Calculations with SevenNet-0 in SevenNet give the lattice parameter a, density, maximum zone-centre phonon frequency without LO shift and minimum optical phonon frequency of 12 crystals of space group P4/mmm that contain fluorine, collected in the table below.

| crystal | a (Å) | density (g/cm³) | max. phonon at Γ, no LO shift (cm⁻¹) | min. optical phonon at Γ (cm⁻¹) |
|---|---|---|---|---|
| Pb2SbF | 5.23 | 8.123 | 87.74 | -26 |
| Sr2SbF | 5.22 | 4.367 | 141.43 | 51 |
| Ca2SbF | 4.92 | 3.600 | 186.34 | 87 |
| Cs2SnPbF6 | 4.86 | 5.127 | 333.73 | -183 |
| Rb2SnPbF6 | 4.82 | 4.554 | 347.42 | -162 |
| K2SnPbF6 | 4.79 | 3.933 | 362.48 | -150 |
| Tl2SnPbF6 | 4.79 | 6.458 | 367.91 | -135 |
| Tl2BrF | 4.48 | 6.679 | 88.60 | -107 |
| YHF2 | 4.41 | 2.531 | 1830.27 | 92 |
| RbNaMgF4 | 4.19 | 2.814 | 486.20 | -118 |
| RbMgCuF4 | 4.11 | 3.547 | 518.85 | -50 |
| LiAgF2 | 3.44 | 4.618 | 351.91 | -198 |

As a rule, the lattice parameter a falls as the maximum zone-centre phonon frequency without LO shift rises in this table. Cs2SnPbF6 and Tl2BrF go against this tendency. Cs2SnPbF6 has the higher maximum zone-centre phonon frequency without LO shift (333.73 cm⁻¹ against 88.60 cm⁻¹), yet its lattice parameter a is larger than that of Tl2BrF: 4.86 Å compared with 4.48 Å.

Pb2SbF tops the list for lattice parameter a with 5.23 Å, while LiAgF2 comes last with 3.44 Å. The lattice parameter a climbs steadily along K2SnPbF6 4.79 Å, Rb2SnPbF6 4.82 Å, Cs2SnPbF6 4.86 Å, where one element is swapped for the next one down its group. On average, the lattice parameter a comes to 5.12 Å for the 3 crystals that contain antimony, and to 4.43 Å for the rest. Among the phonon frequencies listed, negative values mark imaginary frequencies, and those indicate that the structure is not stable in its present form.